This table covers 7 crystals that contain zirconium. Their band gaps come from LDA (VWN) calculations run in FLEUR MaX-R8.1. All calculations use structures previously relaxed with r2SCAN+D3(BJ). No calculation enters the mean atomic mass, which the formula alone fixes. Band gaps from LDA (VWN) typically fall short of measured values.

```
crystal     structure  mean atomic mass (u)  band gap (eV)
ZrHf2S6         P-31m                 71.17          0.805
ZrSnSe4          C2/m                 87.64          0.000
ZrSeS            P2/m                 67.42          0.336
ZrSnSe4          P2/m                 87.64          0.000
ZrS2             R-3m                 51.78          0.819
ZrSe2          P2_1/c                 83.06          0.271
ZrHf2Se2S4       C2/m                 81.60          0.614
```

Where the mean atomic mass is higher, the band gap is usually smaller. Compare ZrHf2S6 with ZrSeS: the mean atomic mass is 71.17 u against 67.42 u, while the band gap is 0.805 eV against 0.336 eV, so ZrHf2S6 has the larger band gap despite the higher mean atomic mass.